# Computed effective electron mass and band gap of crystals of space group Pm that contain nitrogen

We calculated the effective electron mass and band gap of 9 crystals of space group Pm that contain nitrogen with LDA in GPAW, and the table collects the results. A relaxation with PBE preceded these calculations and fixed the structures.

\begin{tabular}{lrr}
\hline
crystal & electron mass (mₑ) & band gap (eV) \\
\hline
ZrSi2GeSn2N8 & 0.3 & 1.278 \\
SiGePbN4 & 0.3 & 0.458 \\
HfSiGeN4 & 0.4 & 1.851 \\
Hf3Si3N8 & 0.7 & 1.970 \\
ZrSi4GeN8 & 0.8 & 2.589 \\
Ga3In4BN8 & 0.1 & 0.331 \\
ScGa3In4N8 & 0.1 & 0.478 \\
Si5GeN8 & 0.5 & 3.853 \\
Al4PN3 & 0.2 & 0.465 \\
\hline
\end{tabular}

Among these crystals, Ga3In4BN8 has the smallest band gap, 0.331 eV, while that of Si5GeN8 is largest, 3.853 eV. The effective electron mass and the band gap tend to rise together: a larger effective electron mass usually means a larger band gap. SiGePbN4 and ScGa3In4N8 go against this tendency: SiGePbN4 has the larger effective electron mass (0.3 mₑ against 0.1 mₑ), yet its band gap, 0.458 eV, is smaller than that of ScGa3In4N8, 0.478 eV. Of the crystals listed, 6 contain silicon. Their mean band gap is 2.000 eV, compared with 0.425 eV for the others. Calculations with LDA tend to give band gaps below experiment.